# Table of densities of states near the Fermi level for crystals that contain titanium

Values of densities of states near the Fermi level for 12 crystals that contain titanium follow. They were calculated with SCAN in VASP. Geometries come from a prior relaxation with PBEsol. The mean atomic mass requires no calculation, only the formula.

```
crystal,structure,DOS within 0.2 eV of the Fermi level (states/eV per atom),mean atomic mass (u)
ZrTi2C3,I4/mmm,0.124,37.2
Sr2TiNbO6,I4/m,0.216,41.2
TiAl2Cu,R3m,0.547,41.3
ZrTiN2,R-3m,0.376,41.8
TiMoSi4,Amm2,0.537,42.7
Ti4AlCdC2,P-6m2,0.453,44.4
HfTiV2N4,P2/m,0.498,48.0
TiTaO4,Cmmm,0.434,48.8
Ti2RuBiO6,R3,0.286,50.2
TiMoN,I4_1md,0.769,52.6
TiTaC2,P6_3mc,0.413,63.2
HfTiSi2,P2_1/m,0.244,70.6
```

No clear link between mean atomic mass and density of states near the Fermi level appears in these data. The density of states near the Fermi level is highest for TiMoN (0.769 states/eV per atom) and lowest for ZrTi2C3 (0.124 states/eV per atom). Mean density of states near the Fermi level: 0.548 states/eV per atom for the 3 crystals that contain nitrogen, 0.362 states/eV per atom for the rest.